13 crystals of space group I4/mmm. Columns: basal-plane Drude plasma energy and basal-plane product of resistivity and mean free path. Values calculated with PBEsol, run in the unnamed plane-wave code.

| crystal | basal-plane Drude plasma energy (eV) | basal-plane product of resistivity and mean free path (×10⁻¹⁶ Ω m²) |
|---|---|---|
| CsO2 | 1.45 | 22.964 |
| RbN2 | 2.95 | 22.882 |
| CaCo2Ge2 | 3.32 | 19.289 |
| LaRh2Si2 | 3.44 | 17.126 |
| VNi3 | 3.87 | 11.896 |
| AgPt3 | 5.56 | 6.569 |
| TaAl2Ru | 5.81 | 7.316 |
| Cu2Pd | 6.31 | 10.449 |
| Cu3Pd | 6.82 | 9.125 |
| NiAgRu2 | 6.86 | 5.062 |
| AgRu3 | 7.04 | 4.558 |
| Ta2Mo3 | 7.51 | 7.029 |
| CuAg3 | 8.85 | 8.210 |

Crystals with a higher basal-plane Drude plasma energy mostly have a smaller basal-plane product of resistivity and mean free path. Cu3Pd vs AgPt3: the basal-plane Drude plasma energy of Cu3Pd is higher (6.82 eV vs 5.56 eV), its basal-plane product of resistivity and mean free path larger (9.125 ×10⁻¹⁶ Ω m² vs 6.569 ×10⁻¹⁶ Ω m²). Contrary to the trend. CuAg3 has the highest basal-plane Drude plasma energy in the table, 8.85 eV. CsO2 has the lowest, 1.45 eV.